**Sheets that contain oxygen: ionisation energy, electron affinity and mean nearest-neighbour distance**

Here, 13 sheets that contain oxygen are listed with their ionisation energy, electron affinity and mean nearest-neighbour distance. Each value was computed with rVV10 in the unnamed code.

```
crystal             form  ionisation energy (eV)  electron affinity (eV)  mean nearest-neighbour distance (Å)
CaCl2O4         2 layers                   4.919                     2.5                                1.728
PbO             3 layers                   4.391                     2.8                                2.362
Al2Si4O11   single layer                   7.074                     2.9                                1.644
SnPbO2          2 layers                   4.468                     3.1                                2.267
SnO             3 layers                   5.149                     3.3                                2.163
PdPtTe4O10      2 layers                   4.546                     4.1                                1.947
CrClO           3 layers                   5.864                     5.1                                2.111
BiBrO           3 layers                   7.280                     5.2                                2.652
HfW2O8          3 layers                   9.046                     5.4                                1.813
PdN2O6          2 layers                   7.130                     5.7                                1.349
MoO3            2 layers                   8.549                     6.8                                1.777
MgMn2O8         2 layers                   8.483                     6.9                                1.653
WMoO6           2 layers                   8.849                     7.6                                1.791
```

The ionisation energy and the electron affinity seem to rise together. There may be exceptions to this. The trend does not hold for Al2Si4O11 and PdPtTe4O10. Al2Si4O11 has an ionisation energy of 7.074 eV, while PdPtTe4O10 has 4.546 eV. However, Al2Si4O11 has an electron affinity of 2.9 eV, which is smaller than the 4.1 eV of PdPtTe4O10. Another case is HfW2O8 compared with MgMn2O8. Here HfW2O8 has 9.046 eV for the ionisation energy and MgMn2O8 has 8.483 eV. For the electron affinity, the value of HfW2O8 is 5.4 eV and that of MgMn2O8 is 6.9 eV. This means that HfW2O8 has the higher ionisation energy but a smaller electron affinity.